We start with 6 crystals that contain platinum. Their density of states near the Fermi level, mean nearest-neighbour distance and density were calculated with PBEsol in VASP, and the table shows the results. The mean atomic mass, by contrast, is not a result of the calculations. It can be found from the formula.

| crystal | DOS within 0.2 eV of the Fermi level (states/eV per atom) | mean nearest-neighbour distance (Å) | mean atomic mass (u) | density (g/cm³) |
|---|---|---|---|---|
| ScInPt2 (Heusler) | 0.5 | 2.818 | 137.5 | 13.25 |
| Zn2Cd3Pt3 (Pmm2) | 0.4 | 2.780 | 131.7 | 13.54 |
| PtRhMo6 (P4/mmm) | 0.9 | 2.759 | 109.2 | 12.10 |
| PtMo2 (R32) | 0.8 | 2.749 | 129.0 | 14.22 |
| MnPtSn (half-Heusler) | 0.6 | 2.649 | 122.9 | 10.69 |
| NiPtRu2Si4 (Pm) | 0.2 | 2.372 | 71.0 | 8.87 |

The mean nearest-neighbour distance follows the mean atomic mass fairly well here. In most pairs of crystals, the one with the higher mean atomic mass also has the larger mean nearest-neighbour distance. One exception is worth pointing out: PtMo2 has a higher mean atomic mass than PtRhMo6 (129.0 u against 109.2 u), but its mean nearest-neighbour distance is smaller, 2.749 Å compared with 2.759 Å. The mean nearest-neighbour distance is largest for ScInPt2 (2.818 Å) and smallest for NiPtRu2Si4 (2.372 Å).